## Table: minimum optical phonon frequency and density of crystals that contain carbon

The table lists minimum optical phonon frequency and density for 14 crystals that contain carbon. All values were calculated with MACE-MPA-0 in MACE 0.3.16.

```
crystal	min. optical phonon at Γ (cm⁻¹)	density (g/cm³)
TaW4C5 (P-6m2)	75.3	15.47
HfWC2 (R-3m)	70.2	14.28
ZrNbWC3 (P3m1)	62.3	9.70
Co10B4TeC (I422)	76.9	8.62
Nb3CN2 (Amm2)	117.0	7.46
Zr3TaC4 (P-6m2)	117.5	7.14
WMoSi2C4 (P3m1)	-64.9	6.89
Nb3CS2 (P-3m1)	36.8	6.83
CdGeAs4C2 (P-6m2)	-134.5	6.11
V3CN2 (Amm2)	32.9	5.56
Si3Sn4C9 (P3m1)	-78.9	5.17
ScFeBC (P4mm)	48.1	4.75
TiCrAlC (P-3m1)	97.2	4.63
MnCO3 (R-3c)	140.9	3.47
```

The highest minimum optical phonon frequency in the table belongs to MnCO3. The lowest belongs to CdGeAs4C2. Sorting by minimum optical phonon frequency gives no clear order in density. The two look unrelated in this set. The table lists phonon frequencies. Negative numbers here mark imaginary frequencies. These show that the structure is unstable in this form. Keep in mind that some of these crystals exist only on paper. The calculations do not show which ones can be made.